Using VASP 6.6.1 and PBEsol, the density of states near the Fermi level, substitution energy and distance to the site's neighbours were calculated for 10 point defects in crystals that contain zirconium. The results are tabulated below.

| crystal | crystal structure | defect | DOS within 0.4 eV of the Fermi level (states/eV per atom) | substitution energy (eV) | mean distance to neighbours (Å) |
|---|---|---|---|---|---|
| Zr2Hf2CN3 | P3m1 | Sn-doped, cell of 32 atoms | 0.29 | 6.306 | 2.3232 |
| Zr4CN3 | P2/m | Se-doped, cell of 32 atoms | 0.27 | 3.675 | 2.5166 |
| ScZr2InN4 | R3m | Cd-doped, cell of 32 atoms | 0.19 | 0.103 | 2.3938 |
| ZrTa2C3 | P-3m1 | Sc-doped, cell of 24 atoms | 0.26 | 0.071 | 2.2722 |
| ZrTiMoSi6 | P2 | Hf-doped, cell of 36 atoms | 0.30 | 0.067 | 2.7049 |
| ZrAlNi | P-62m | Sc-doped, cell of 27 atoms | 0.57 | −0.030 | 2.8591 |
| ZrV2 | cubic Laves | Nb-doped, cell of 24 atoms | 1.62 | −0.201 | 2.9978 |
| ZrCuSi2 | P4/nmm | As-doped, cell of 32 atoms | 0.30 | −0.452 | 2.4611 |
| ZrHf2TiN4 | I4/mmm | O-doped, cell of 32 atoms | 0.37 | −1.470 | 2.3226 |
| Zr3VC4 | Pm-3m | Ta-doped, cell of 32 atoms | 0.35 | −1.628 | 2.3000 |

The highest substitution energy in the table belongs to Sn-doped Zr2Hf2CN3 (6.306 eV), and the lowest to Ta-doped Zr3VC4 (−1.628 eV). A higher density of states near the Fermi level usually goes with a lower substitution energy in this table. One departure concerns Nb-doped ZrV2 and Ta-doped Zr3VC4. The density of states near the Fermi level is 1.62 states/eV per atom for Nb-doped ZrV2 and 0.35 states/eV per atom for Ta-doped Zr3VC4, while the substitution energy is −0.201 eV and −1.628 eV respectively, so the substitution energy of Nb-doped ZrV2 is higher despite the higher density of states near the Fermi level. The 4 crystals that contain nitrogen have a mean substitution energy of 2.154 eV, compared with −0.362 eV for the others.

Each defect is neutral, and its energy is stated for atoms exchanged with the pure elements.